### Computed net spin moments per atom across crystals of space group F-43m

Table of net spin moments per atom, calculated with LDA in VASP, covering 9 crystals of space group F-43m. The crystal structures used here come from relaxations done with PBE. The mean atomic mass needs no calculation beyond the formula.

| crystal | net moment per atom (μB) | mean atomic mass (u) |
|---|---|---|
| FeCuIr4Se8 | 0.28 | 109 |
| CoNi2Pd | 0.83 | 71 |
| CoNi2Ru | 0.82 | 69 |
| CoNi2Mo | 0.00 | 68 |
| TiNbCo4 | 0.00 | 63 |
| CoNi2Cu | 0.64 | 60 |
| MnCoNi2 | 1.40 | 58 |
| BaSrTiRuO6 | 0.17 | 47 |
| Ni4SiGeO8 | 0.57 | 33 |

Taking only the 6 crystals that contain nickel gives a mean net spin moment per atom of 0.71 μB. All other entries give 0.15 μB. No clear trend links the mean atomic mass to the net spin moment per atom here.